Crystals of two elements and their minimum direct gap and maximum zone-centre phonon frequency without LO shift

Listed here are 9 crystals of two elements with their minimum direct gap and maximum zone-centre phonon frequency without LO shift, calculated with optB88-vdW in VASP.

| crystal | minimum direct gap (eV) | max. phonon at Γ, no LO shift (cm⁻¹) |
|---|---|---|
| MgO2 (Pa-3) | 3.892 | 851.8 |
| SiC (wurtzite) | 4.081 | 815.7 |
| Si3Ge (P-6m2) | 0.673 | 480.6 |
| PbO (P4/nmm) | 2.196 | 393.2 |
| LiI (wurtzite) | 4.386 | 309.2 |
| MoTe2 (P6_3/mmc) | 0.967 | 278.7 |
| NaCl (rock salt) | 5.187 | 176.5 |
| K3As (Fm-3m) | 0.725 | 127.3 |
| AgI (P4/nmm) | 1.219 | 116.8 |

The maximum zone-centre phonon frequency without LO shift and the minimum direct gap show no clear relation in this table. The maximum zone-centre phonon frequency without LO shift ranges from 116.8 cm⁻¹ for AgI to 851.8 cm⁻¹ for MgO2.